Table of formation energy, mean nearest-neighbour distance and Young's modulus for crystals that contain silicon

Calculations with SevenNet-l3i5, performed in SevenNet, yield the formation energy, mean nearest-neighbour distance and Young's modulus of the 16 crystals that contain silicon listed below.

```
crystal,formation energy (eV/atom),mean nearest-neighbour distance (Å),Young's modulus (GPa)
TiSiO4 (R-3m),-2.91,1.70,71
Si2CSO (Cc),-0.88,1.80,100
Sr4MgCdSi4O14 (P-4),-2.84,1.82,90
TiCd2SiO6 (P4/mmm),-1.96,1.98,217
Zr2HfSiO8 (Pmmm),-3.02,1.98,195
MgZn3Si4N8 (R-3m),-0.50,2.00,215
ScAlSiO (R-3m),-1.40,2.12,77
Si2SnPbC2 (P3m1),0.44,2.14,47
Ti3Co3SiGe2 (P-6),-0.70,2.43,151
PdRu3Si2Ge2 (Pm),-0.46,2.45,153
Ta3Co3SiGe2 (P-62m),-0.46,2.46,183
Fe3Rh3SiGe2 (P-6),-0.35,2.46,114
Ni3Si (Cu3Au type),-0.45,2.47,211
VSiGe (F222),-0.30,2.52,204
WMoSi2Ge2 (Cm),-0.22,2.66,221
Mg14SiPb (Amm2),0.03,3.09,25
```

Of all crystals listed, Si2SnPbC2 has the highest formation energy (0.44 eV/atom) and Zr2HfSiO8 the lowest (−3.02 eV/atom). A higher formation energy goes, as a rule, with a larger mean nearest-neighbour distance. An exception is Si2SnPbC2 compared with Ni3Si. Although Si2SnPbC2 has the higher formation energy, 0.44 eV/atom against −0.45 eV/atom, its mean nearest-neighbour distance of 2.14 Å is smaller than the 2.47 Å of Ni3Si. Likewise, Si2CSO has a higher formation energy than Zr2HfSiO8, at −0.88 eV/atom compared with −3.02 eV/atom, but the mean nearest-neighbour distance of Si2CSO (1.80 Å) is smaller than that of Zr2HfSiO8 (1.98 Å).